**Crystals of space group Cmc2_1 that contain oxygen: density and formation energy**

In this section we turn to 17 crystals of space group Cmc2_1 that contain oxygen, whose density and formation energy were calculated with MACE-MPA-0 using MACE 0.3.16 and are set out in the table below. Of the quantities in the table, only the mean atomic mass is not a calculated result, being given by the formula of each crystal.

```
crystal   density (g/cm³)  mean atomic mass (u)  formation energy (eV/atom)
Mg2ZnO3               3.7                    27                      -2.374
TaAlO4                6.1                    45                      -2.885
Si2N2O                2.7                    20                      -1.740
Si3N2O3               3.5                    20                      -1.810
Li2SiO3               2.4                    15                      -2.671
Zn3TeO2               6.0                    59                      -1.060
Li2GeO3               3.3                    22                      -2.109
Li2PbO3               5.7                    45                      -1.541
Mg3Sn2O7              5.1                    35                      -2.283
Na2GeO3               3.2                    28                      -1.929
Mg3Hf2O7              6.4                    45                      -3.189
ScNbO4                4.2                    34                      -3.061
Y3ScO6                4.9                    41                      -3.642
Hf3N2O3               8.9                    76                      -2.812
Sc2SiO5               3.5                    25                      -3.270
Li2SnO3               4.0                    30                      -1.904
Zn3SO2                5.0                    43                      -1.265
```

Comparing the density with the mean atomic mass, one finds that the two mostly rise together, a higher density going with a higher mean atomic mass in most of the table. Compare Si3N2O3 and Na2GeO3. Although the density of Si3N2O3 is higher (3.5 g/cm³ against 3.2 g/cm³), its mean atomic mass (20 u) is lower than the 28 u of Na2GeO3. That Na2GeO3 is less dense than Si3N2O3 despite its heavier atoms follows from the room those atoms occupy. The volume per atom is 14.5 Å³ for Na2GeO3, compared with 9.4 Å³ for Si3N2O3, and because density equals mean atomic mass over volume per atom, this is the whole reason.